# Point defects in crystals that contain selenium compared by change in volume per atom and maximum gap near the Fermi level

We calculate the change in volume per atom and maximum gap near the Fermi level of 9 point defects in crystals that contain selenium with PBEsol in the unnamed plane-wave code and collect the values in the table below.

```
crystal       crystal structure                      defect  change in volume (%)  max. gap near the Fermi level (eV)
CuBSe2                    I-42d  Ag-doped, cell of 40 atoms                  1.28                                1.38
MgZn4Se4S                   R3m  Bi-doped, cell of 30 atoms                  3.43                                1.30
Bi2SeO2                  I4/mmm                      25% In                  2.50                                1.06
MgSe                   wurtzite  Ge-doped, cell of 48 atoms                  0.65                                0.86
CdAg2SnSe2S2               Fmm2                      25% Zn                 -0.37                                0.62
CdSe                zinc blende  Mg-doped, cell of 32 atoms                 -0.44                                0.60
PbSe                  rock salt                    12.5% Hf                 -0.87                                0.59
MgPb5Se4S2                 C2/m  Sb-doped, cell of 48 atoms                 -0.51                                0.53
ZnSe                   wurtzite                      25% As                 -0.71                                0.36
```

PbSe with 12.5% Hf shows the smallest change in volume per atom, -0.87 %, and Bi-doped MgZn4Se4S the largest, 3.43 %. Crystals with a larger maximum gap near the Fermi level mostly have a larger change in volume per atom as well. Ag-doped CuBSe2 breaks the pattern relative to Bi-doped MgZn4Se4S. Its maximum gap near the Fermi level is larger (1.38 eV against 1.30 eV), and still its change in volume per atom is smaller (1.28 % against 3.43 %).